# Ionisation energy, electron affinity and band gap of films that contain indium

This table holds calculated values for 7 films that contain indium. It gives their ionisation energy, electron affinity and band gap. HSEsol in VASP 6.6.1 was used. Relaxation of the structures was done earlier, with r2SCAN.

| crystal | crystal structure | film | ionisation energy (eV) | electron affinity (eV) | band gap (eV) |
|---|---|---|---|---|---|
| GaIn4As5(100) | I-4 | 9.5 Å | 4.97 | 3.71 | 1.253 |
| Ga2In2SbAs3(010) | Cm | 10.6 Å | 5.22 | 4.04 | 1.178 |
| ScAl2InN4(11-20) | P3m1 | 5.0 Å | 5.26 | 3.28 | 1.985 |
| InAs(11-20) | wurtzite | 8.6 Å | 5.55 | 3.90 | 1.650 |
| GaIn2AsP2(010) | Cc | 6.2 Å | 5.70 | 4.61 | 1.087 |
| InN(10-10) | wurtzite | 9.2 Å | 5.77 | 4.80 | 0.974 |
| Al3In2P5(11-20) | R3m | 6.0 Å | 5.99 | 4.75 | 1.248 |

The band gap ranges from 0.974 eV for InN(10-10) to 1.985 eV for ScAl2InN4(11-20). The band gap and the electron affinity tend to move in opposite directions. A larger band gap mostly goes with a smaller electron affinity. One exception is InAs(11-20). It has a larger band gap than GaIn4As5(100) (1.650 eV against 1.253 eV), but a larger electron affinity (3.90 eV against 3.71 eV). GaIn4As5(100) and Al3In2P5(11-20) have nearly the same band gap, 1.253 eV and 1.248 eV. Their electron affinity differs clearly: 3.71 eV against 4.75 eV.